### Calculated band gaps for crystals of space group Amm2 that contain oxygen

What follows is a table of band gaps for 15 crystals of space group Amm2 that contain oxygen, computed with SCAN in VASP. For the structures themselves, a prior relaxation with PBE was used. Keep in mind that the mean atomic mass is simply worked out from the formula.

```json
[
  {"crystal": "LaLu2AlO6", "mean atomic mass (u)": 61, "band gap (eV)": 4.0},
  {"crystal": "HfSnPb2O6", "mean atomic mass (u)": 81, "band gap (eV)": 2.7},
  {"crystal": "HfTiPb2O6", "mean atomic mass (u)": 74, "band gap (eV)": 2.6},
  {"crystal": "NaLaTi2O6", "mean atomic mass (u)": 35, "band gap (eV)": 2.5},
  {"crystal": "KLaTi2O6", "mean atomic mass (u)": 37, "band gap (eV)": 2.5},
  {"crystal": "Ta2NbVO10", "mean atomic mass (u)": 48, "band gap (eV)": 2.2},
  {"crystal": "NbV3O10", "mean atomic mass (u)": 29, "band gap (eV)": 1.9},
  {"crystal": "Ba2ScTaO6", "mean atomic mass (u)": 60, "band gap (eV)": 1.9},
  {"crystal": "ZrTiSn2O6", "mean atomic mass (u)": 47, "band gap (eV)": 1.8},
  {"crystal": "TaNbV2O10", "mean atomic mass (u)": 38, "band gap (eV)": 1.8},
  {"crystal": "KSn2BiO6", "mean atomic mass (u)": 58, "band gap (eV)": 1.5},
  {"crystal": "KScSn2O6", "mean atomic mass (u)": 42, "band gap (eV)": 1.5},
  {"crystal": "WGeO5", "mean atomic mass (u)": 48, "band gap (eV)": 0.0},
  {"crystal": "K4Bi2O5", "mean atomic mass (u)": 59, "band gap (eV)": 0.0},
  {"crystal": "K4BiSbO5", "mean atomic mass (u)": 52, "band gap (eV)": 0.0}
]
```

Mean band gap: 0.5 eV for the 3 crystals that contain bismuth, 2.1 eV for all the others. There's no obvious connection between band gap and mean atomic mass in these numbers.